We use the unnamed code with r2SCAN to calculate the maximum shift of a host atom and density of states near the Fermi level of 11 point defects in crystals that contain sulfur. The table shows the results.

<table>
<tr><th>crystal</th><th>crystal structure</th><th>defect</th><th>max. shift of a host atom (Å)</th><th>DOS within 0.4 eV of the Fermi level (states/eV per atom)</th></tr>
<tr><td>CuAsS</td><td>Pnma</td><td>S interstitial, cell of 25 atoms</td><td>1.059</td><td>0.062</td></tr>
<tr><td>Hf3As2S3</td><td>P-62m</td><td>As vacancy, cell of 23 atoms</td><td>0.349</td><td>0.202</td></tr>
<tr><td>ThSiS</td><td>I4/mmm</td><td>Th vacancy, cell of 29 atoms</td><td>0.139</td><td>0.264</td></tr>
<tr><td>Cu6SeS5</td><td>P3m1</td><td>S vacancy (site 1 of 5), cell of 35 atoms</td><td>0.552</td><td>0.382</td></tr>
<tr><td>Ti2SeS</td><td>Imm2</td><td>S vacancy, cell of 31 atoms</td><td>0.067</td><td>0.396</td></tr>
<tr><td>Nb3S4</td><td>P6_3/m</td><td>Nb vacancy, cell of 27 atoms</td><td>0.143</td><td>0.418</td></tr>
<tr><td>Zr5S8</td><td>R-3m</td><td>S vacancy (3-fold site), cell of 25 atoms</td><td>0.041</td><td>0.453</td></tr>
<tr><td>Lu3ScS4</td><td>Pm-3m</td><td>S vacancy (next to 6 Lu), cell of 31 atoms</td><td>0.076</td><td>0.481</td></tr>
<tr><td>GdS</td><td>rock salt</td><td>S interstitial, cell of 33 atoms</td><td>0.368</td><td>0.490</td></tr>
<tr><td>NiS</td><td>NiAs type</td><td>N interstitial, cell of 37 atoms</td><td>0.723</td><td>0.699</td></tr>
<tr><td>Co5NiS8</td><td>F-43m</td><td>Ni-on-S antisite (next to 3 Co and 1 Ni), cell of 28 atoms</td><td>0.264</td><td>0.727</td></tr>
</table>

The density of states near the Fermi level ranges from 0.062 states/eV per atom for the S interstitial in CuAsS up to 0.727 states/eV per atom for the Ni-on-S antisite in Co5NiS8. For this set of crystals, knowing the maximum shift of a host atom tells us little about the density of states near the Fermi level.